**Crystals of four elements: computed density of states near the Fermi level and maximum atomic spin moment**

Using VASP at the SCAN level, we obtain the density of states near the Fermi level and maximum atomic spin moment of 7 crystals of four elements, listed in the table. The crystal structures stem from an earlier relaxation with LDA.

| crystal | DOS within 0.2 eV of the Fermi level (states/eV per atom) | max. spin moment of an atom (μB) |
|---|---|---|
| La2AlFeO6 (P4/mmm) | 0.167 | 0.864 |
| CaRu2PbO6 (I-42m) | 0.461 | 1.231 |
| Fe2CoNiB2 (Fmm2) | 0.540 | 2.238 |
| MnCdSb2S2 (Pm) | 0.387 | 3.050 |
| FeCoNi4Pt2 (Pmmm) | 0.770 | 3.248 |
| Mn6ZnAuN2 (P4/mmm) | 0.503 | 3.371 |
| Mn6ZnAgN2 (P4/mmm) | 0.557 | 3.400 |

FeCoNi4Pt2 has the highest density of states near the Fermi level in the table (0.770 states/eV per atom), and La2AlFeO6 has the lowest density of states near the Fermi level (0.167 states/eV per atom). The density of states near the Fermi level and the maximum atomic spin moment tend to move together: where the density of states near the Fermi level is higher, the maximum atomic spin moment is usually larger too. CaRu2PbO6 departs from this tendency. Its density of states near the Fermi level is higher than that of MnCdSb2S2 (0.461 states/eV per atom against 0.387 states/eV per atom), but its maximum atomic spin moment is smaller (1.231 μB against 3.050 μB).